## Crystals of two elements: formation energy and volume per atom

The following values of the formation energy and volume per atom refer to 12 crystals of two elements and were obtained from MACE-MPA-0 calculations performed with MACE.

| crystal | structure | formation energy (eV/atom) | volume per atom (Å³) |
|---|---|---|---|
| Hf4N3 | R3m | -1.56 | 13.28 |
| TiS2 | Pca2_1 | -1.10 | 17.18 |
| Ta3Si | P4_2/n | -0.45 | 16.88 |
| Al2Ni | Cmcm | -0.36 | 13.29 |
| AlAg | P2_1/m | -0.05 | 17.19 |
| Ta5W | P2/m | -0.02 | 17.82 |
| Mg2Zn | P-62m | -0.01 | 19.88 |
| Co11Ru | Pmm2 | 0.05 | 11.17 |
| Cd7Ge | P4/mmm | 0.06 | 22.36 |
| InGe | I-4m2 | 0.18 | 23.34 |
| CoRu7 | Cmmm | 0.49 | 14.15 |
| SnC | WC type | 1.54 | 14.00 |

The volume per atom ranges from 11.17 Å³ for Co11Ru to 23.34 Å³ for InGe. The volume per atom does not appear to follow the formation energy in any systematic way for the crystals listed here.